Here are 10 crystals of four elements. The density, formation energy and mean nearest-neighbour distance in each row come from PBEsol+D3(BJ) calculations run in SIESTA 5.4.2.

| crystal | density (g/cm³) | formation energy (eV/atom) | mean nearest-neighbour distance (Å) |
|---|---|---|---|
| Cs2LiBiCl6 (P4/mmm) | 3.9 | -1.84 | 2.782 |
| SrCdS2O8 (Amm2) | 4.2 | -1.88 | 1.648 |
| AlGa3P2N2 (Cmm2) | 4.5 | -0.47 | 2.066 |
| BaCdC2O6 (R-3m) | 4.6 | -1.88 | 1.559 |
| Ga4TeSeS2 (P3m1) | 4.9 | -0.54 | 2.430 |
| CdCu2SnS4 (I-42m) | 5.0 | -0.52 | 2.314 |
| Ga2In2TeSe3 (Pm) | 5.6 | -0.42 | 2.535 |
| Cu2ZnSnSe4 (I-4) | 5.8 | -0.21 | 2.418 |
| Zn3HgSe2S2 (Pmm2) | 5.8 | -0.55 | 2.383 |
| GaHgSbS (R3m) | 6.8 | -0.33 | 2.449 |

Averaged over the 3 crystals that contain cadmium, the formation energy is -1.43 eV/atom. Over the remaining ones it is -0.62 eV/atom. Crystals with a higher formation energy mostly have a higher density too. Compare AlGa3P2N2 and Zn3HgSe2S2. The formation energy of AlGa3P2N2 is higher, -0.47 eV/atom against -0.55 eV/atom, but its density is lower: 4.5 g/cm³ against 5.8 g/cm³.